**Computed values: mean nearest-neighbour distance, density, lattice parameter c and formation energy of crystals of space group P2_1/m that contain silver**

Each row is one of 6 crystals of space group P2_1/m that contain silver. The mean nearest-neighbour distance, density, lattice parameter c and formation energy come from calculations with PBE. The program was VASP 6.6.1.

```
crystal     mean nearest-neighbour distance (Å)  density (g/cm³)  c (Å)  formation energy (eV/atom)
Mn2CuAgAs2                                 2.50            7.422  7.908                        0.00
InAg2AuO2                                  2.12            7.702  6.315                       -0.20
CdAg2Sn                                    2.96            8.831  6.054                        0.01
Cu2AgSn                                    2.68            9.015  5.801                        0.04
CuAg2Sn                                    2.79            9.233  6.185                        0.03
CoCuAg                                     2.52            9.246  6.474                        0.27
```

On the whole, a crystal with a larger mean nearest-neighbour distance has a smaller lattice parameter c. This is a tendency, not a law. Compare Mn2CuAgAs2 and InAg2AuO2. Mn2CuAgAs2 has the larger mean nearest-neighbour distance, 2.50 Å against 2.12 Å. But its lattice parameter c, 7.908 Å, is larger than the 6.315 Å of InAg2AuO2.

The largest lattice parameter c belongs to Mn2CuAgAs2, with 7.908 Å. The smallest lattice parameter c belongs to Cu2AgSn, with 5.801 Å. For the 3 crystals that contain tin, the lattice parameter c averages 6.013 Å. For all the others it averages 6.899 Å.